# Table of lattice parameter c and minimum optical phonon frequency for crystals of the NiAs type

The table below lists the lattice parameter c and minimum optical phonon frequency of 8 crystals of the NiAs type. All values were calculated with PBEsol in VASP 6.6.1.

```
crystal,c (Å),min. optical phonon at Γ (cm⁻¹)
CuBi,5.09,63
AgAs,5.48,84
CaTe,7.56,85
AlRu,7.90,90
MgTe,6.81,94
ZnPt,5.45,99
SrO,6.17,117
TiN,5.15,248
```

The highest minimum optical phonon frequency in the table belongs to TiN, with 248 cm⁻¹, and the lowest minimum optical phonon frequency to CuBi, with 63 cm⁻¹. In this table, the lattice parameter c and the minimum optical phonon frequency show no clear relation to each other. Although the lattice parameter c of CuBi (5.09 Å) is close to that of TiN (5.15 Å), the two differ clearly in minimum optical phonon frequency, with 63 cm⁻¹ and 248 cm⁻¹.